Calculated formation energy and mean nearest-neighbour distance of crystals of space group Pmm2

The table lists the formation energy and mean nearest-neighbour distance of 9 crystals of space group Pmm2, calculated with PBE in VASP 6.6.1.

```
crystal      formation energy (eV/atom)  mean nearest-neighbour distance (Å)
Cd4TeSe3                          −0.57                                2.709
Cd8Te3Se3S2                       −0.38                                2.723
NbGe2Sn                            0.40                                2.666
ZrCu6Mo                            0.07                                2.576
Sr2NbBiO6                         −2.40                                2.099
KYPt2Bi2                          −0.49                                2.889
Nb4CN3                            −1.02                                2.232
Nb3VP4                            −0.95                                2.481
TaFePb2O6                         −1.77                                2.061
```

Crystals with a higher formation energy tend to have a larger mean nearest-neighbour distance as well. An exception is NbGe2Sn: its formation energy is higher than that of KYPt2Bi2 (0.40 eV/atom against −0.49 eV/atom), yet its mean nearest-neighbour distance is smaller (2.666 Å against 2.889 Å). At the extremes of mean nearest-neighbour distance stand KYPt2Bi2 with 2.889 Å and TaFePb2O6 with 2.061 Å.